# Computed values: mean nearest-neighbour distance and minimum direct gap of crystals of space group P4mm

VASP was used with r2SCAN+rVV10 to calculate the mean nearest-neighbour distance and minimum direct gap of 9 crystals of space group P4mm. The table gives the results.

| crystal | mean nearest-neighbour distance (Å) | minimum direct gap (eV) |
|---|---|---|
| LiNbO3 | 1.9410 | 2.97 |
| MgZrO3 | 2.0113 | 3.04 |
| Zn2GeSn3O6 | 2.0900 | 1.72 |
| SnPbO3 | 2.1392 | 3.09 |
| ZnPb3O4 | 2.2003 | 1.99 |
| CdPbO2 | 2.2481 | 1.88 |
| SrSnBr2O2 | 2.5102 | 0.17 |
| MgSnS2 | 2.5343 | 1.54 |
| GeSnS2 | 2.5864 | 0.59 |

The mean nearest-neighbour distance is largest for GeSnS2 and smallest for LiNbO3. The values are 2.5864 Å and 1.9410 Å. The mean nearest-neighbour distance tends to fall as the minimum direct gap rises. It is mostly smaller where the minimum direct gap is larger. SnPbO3 and LiNbO3 break the tendency. With 3.09 eV, the minimum direct gap of SnPbO3 is larger than the 2.97 eV of LiNbO3. Its mean nearest-neighbour distance, 2.1392 Å, is larger than the 1.9410 Å of LiNbO3. Another counterexample is ZnPb3O4 compared with Zn2GeSn3O6. ZnPb3O4 has the larger minimum direct gap (1.99 eV vs. 1.72 eV). Its mean nearest-neighbour distance is larger (2.2003 Å vs. 2.0900 Å).